The volume per atom and formation energy of 11 crystals that contain tantalum are listed in the table below. All values were calculated at the LDA level with the unnamed plane-wave code.

```
crystal,structure,volume per atom (Å³),formation energy (eV/atom)
TaN,NiAs type,10.4,-1.3349
TaN,WC type,10.4,-1.5424
TaNbVWO8,Pm,10.8,-2.6974
TaAgO3,R-3c,11.6,-2.2411
YTaO4,P2/c,11.7,-3.6317
LaScTa2O8,C2,11.9,-3.4895
Sr2TiTaO6,P4/mmm,12.1,-3.4366
TaVSi4,P2,13.2,-0.5497
TaVSi4,P6_222,13.2,-0.5421
Ta2O5,Pmmn,13.5,-3.1390
Ta2O5,I4/mmm,18.5,-2.9517
```

The formation energy does not vary in any systematic way with the volume per atom for these crystals. Nearly the same volume per atom is calculated for TaAgO3 (11.6 Å³) and YTaO4 (11.7 Å³), while the values of the formation energy, −2.2411 eV/atom and −3.6317 eV/atom, are clearly different.